## Crystals that contain boron: density and shear modulus

The table below lists the density and shear modulus of 11 crystals that contain boron, calculated with PET-MAD-S 1.6 in UPET 0.3.1.

```
crystal             density (g/cm³)  shear modulus (GPa)
ZnPdIr2B2 (Cc)                 13.0                   70
ThRu3B2 (P6/mmm)               11.4                  115
HfVB2 (Pmc2_1)                  9.5                  180
AlAuRu3B7 (Pm)                  8.1                   54
InB3Sb4 (Pm)                    6.1                   45
GaBSbAs (Pmm2)                  5.6                   54
Ga2InB3P3N3 (P31m)              4.7                   92
AlInB6As4P4 (P1)                4.3                   82
Al2BAs3 (P3m1)                  4.0                   52
B5PN4 (R3m)                     3.4                  261
AlB3AsP3 (P3m1)                 3.3                   93
```

Within this set, the density does not follow the shear modulus in any clear way. The mean density is 3.9 g/cm³ over the 4 crystals that contain phosphorus and 8.2 g/cm³ over the rest. At one end of the density range stands ZnPdIr2B2 with 13.0 g/cm³. At the other end stands AlB3AsP3 with 3.3 g/cm³.